Table of net spin moment per atom outside the frozen 4f shells, volume per atom and formation energy for crystals of space group R-3m that contain boron

This table collects calculated net spin moment per atom outside the frozen 4f shells, volume per atom and formation energy for 11 crystals of space group R-3m that contain boron, obtained with PBE in VASP 6.6.1. The mean atomic mass requires no calculation beyond the formula itself. With PBE, volumes usually come out slightly too large and densities slightly too low.

```json
[
  {"crystal": "Pr2Mn6Fe11B3", "net moment per atom, without frozen 4f (μB)": 1.38, "mean atomic mass (u)": 57, "volume per atom (Å³)": 12.72, "formation energy (eV/atom)": 0.05},
  {"crystal": "Er2V17B3", "net moment per atom, without frozen 4f (μB)": 0.00, "mean atomic mass (u)": 56, "volume per atom (Å³)": 14.53, "formation energy (eV/atom)": 0.03},
  {"crystal": "Ho2Cr15Ga2B3", "net moment per atom, without frozen 4f (μB)": 0.00, "mean atomic mass (u)": 58, "volume per atom (Å³)": 12.89, "formation energy (eV/atom)": 0.01},
  {"crystal": "Tm2Co17B3", "net moment per atom, without frozen 4f (μB)": 0.96, "mean atomic mass (u)": 62, "volume per atom (Å³)": 11.75, "formation energy (eV/atom)": -0.09},
  {"crystal": "Pr4Fe3B6", "net moment per atom, without frozen 4f (μB)": 0.20, "mean atomic mass (u)": 61, "volume per atom (Å³)": 14.89, "formation energy (eV/atom)": -0.27},
  {"crystal": "NdFe12B6", "net moment per atom, without frozen 4f (μB)": 1.01, "mean atomic mass (u)": 46, "volume per atom (Å³)": 10.41, "formation energy (eV/atom)": -0.28},
  {"crystal": "Sm4V3B6", "net moment per atom, without frozen 4f (μB)": 0.00, "mean atomic mass (u)": 63, "volume per atom (Å³)": 14.80, "formation energy (eV/atom)": -0.34},
  {"crystal": "PrCo12B6", "net moment per atom, without frozen 4f (μB)": 0.37, "mean atomic mass (u)": 48, "volume per atom (Å³)": 10.05, "formation energy (eV/atom)": -0.34},
  {"crystal": "NdCo12B6", "net moment per atom, without frozen 4f (μB)": 0.37, "mean atomic mass (u)": 48, "volume per atom (Å³)": 10.02, "formation energy (eV/atom)": -0.35},
  {"crystal": "ErCo6Ni6B6", "net moment per atom, without frozen 4f (μB)": 0.05, "mean atomic mass (u)": 49, "volume per atom (Å³)": 9.88, "formation energy (eV/atom)": -0.38},
  {"crystal": "Ho4Mn3B6", "net moment per atom, without frozen 4f (μB)": 0.10, "mean atomic mass (u)": 68, "volume per atom (Å³)": 13.30, "formation energy (eV/atom)": -0.38}
]
```

Most crystals with a higher mean atomic mass also show a larger volume per atom, although the pattern is not strict. Against this tendency, Tm2Co17B3 combines a higher mean atomic mass than Er2V17B3 (62 u against 56 u) with a volume per atom that is smaller (11.75 Å³ against 14.53 Å³). Of all entries, Pr4Fe3B6 has the largest volume per atom, 14.89 Å³, and ErCo6Ni6B6 the smallest, 9.88 Å³. A mean volume per atom of 10.43 Å³ holds for the 4 crystals that contain cobalt, and a mean of 13.36 Å³ for all others.